**Calculated effective electron mass and effective hole mass, crystals that contain bromine**

This data set holds 6 crystals that contain bromine with their effective electron mass and effective hole mass, all calculated with AM05 using VASP. The structures used here had first been relaxed with PBEsol.

\begin{tabular}{lrrr}
\hline
crystal & structure & electron mass (mₑ) & hole mass (mₑ) \\
\hline
Cs2Ge2BrCl5 & Cmmm & 0.1 & 0.1 \\
Cs2Sn2BrCl5 & Cmmm & 0.1 & 0.1 \\
TlPbI2Br & P4/mmm & 0.2 & 0.1 \\
TlPbI2Br & P2\_1/m & 0.3 & 0.4 \\
CaH12Br2O6 & P321 & 0.4 & 1.4 \\
K2Ag4IBrCl4 & Pm & 0.4 & 3.4 \\
\hline
\end{tabular}

Where the effective electron mass was larger, the effective hole mass was mostly larger too.